Electron affinity, ionisation energy and minimum direct gap computed for films with (100) faces

Calculated values of electron affinity, ionisation energy and minimum direct gap for 9 films with (100) faces follow. Method: PBE+D3(BJ), program: Quantum ESPRESSO 7.5. The calculations used structures previously relaxed with PBE.

```
crystal       crystal structure                   film  electron affinity (eV)  ionisation energy (eV)  minimum direct gap (eV)
LaClO(100)               P4/nmm                  6.2 Å                     1.6                    5.45                     4.09
In3AsP2(100)              I-4m2                  4.3 Å                     3.6                    5.23                     1.62
Si2SO3(100)                   –  8 Å, S at the surface                     3.7                    4.39                     1.48
AlB2N3(100)               I-4m2                  8.2 Å                     3.9                    5.44                     1.58
SiGeO4(100)             P-42_1m                  4.4 Å                     4.1                    7.84                     3.71
ZnCd2S3(100)              I-4m2                  8.1 Å                     4.2                    5.98                     1.77
ZnGeN2(100)              Pna2_1                 13.8 Å                     4.4                    5.45                     1.01
ZnSnO3(100)                C2/m                 19.0 Å                     5.5                    6.10                     0.64
GeO2(100)                rutile                  9.0 Å                     6.4                    8.38                     1.97
```

The ionisation energy and the electron affinity tend to increase together across the table. Compare LaClO(100) with Si2SO3(100): ionisation energy 5.45 eV and 4.39 eV, electron affinity 1.6 eV and 3.7 eV. Here the higher ionisation energy comes with the smaller electron affinity. Similar ionisation energy does not mean similar electron affinity: LaClO(100) and AlB2N3(100) have 5.45 eV and 5.44 eV, yet 1.6 eV and 3.9 eV.